This entry collects formation energy and maximum atomic spin moment for 12 crystals of space group I4/mmm that contain iron. The values come from PBE calculations carried out in VASP. Unlike the other columns, the mean atomic mass is fixed by the formula and was not calculated.

| crystal | formation energy (eV/atom) | mean atomic mass (u) | max. spin moment of an atom (μB) |
|---|---|---|---|
| ScFeNiSi3 | -0.55 | 40.62 | 0.00 |
| Hf3Fe4Si6 | -0.57 | 71.34 | 0.00 |
| Ta4Fe4Si7 | -0.57 | 76.25 | 0.00 |
| Ba3Fe4Ge16 | -0.18 | 78.15 | 0.42 |
| YFe2B2 | -0.44 | 44.44 | 0.71 |
| Y2Ga10Fe | -0.32 | 71.61 | 0.90 |
| Hf6Ga16Fe7 | -0.29 | 88.88 | 1.65 |
| V4Ga7Fe4 | -0.09 | 61.01 | 1.76 |
| Fe3Ni2 | -0.04 | 56.98 | 2.64 |
| FeNi2 | -0.05 | 57.74 | 2.65 |
| Fe6Co4NiPd | -0.01 | 61.33 | 2.82 |
| MnFe3Pt4 | -0.24 | 125.35 | 3.44 |

The 3 crystals that contain silicon have a mean formation energy of -0.56 eV/atom. For the remainder the mean is -0.18 eV/atom. The maximum atomic spin moment and the formation energy tend to go up and down together across the table.

Compare Fe3Ni2 and MnFe3Pt4: the formation energy is higher for Fe3Ni2 (-0.04 eV/atom as opposed to -0.24 eV/atom), yet the maximum atomic spin moment of Fe3Ni2 is smaller, at 2.64 μB against 3.44 μB. Comparing Ba3Fe4Ge16 with Y2Ga10Fe gives a further exception. Although the formation energy is higher for Ba3Fe4Ge16 (-0.18 eV/atom) than for Y2Ga10Fe (-0.32 eV/atom), the maximum atomic spin moment of Ba3Fe4Ge16 (0.42 μB) is smaller than that of Y2Ga10Fe (0.90 μB).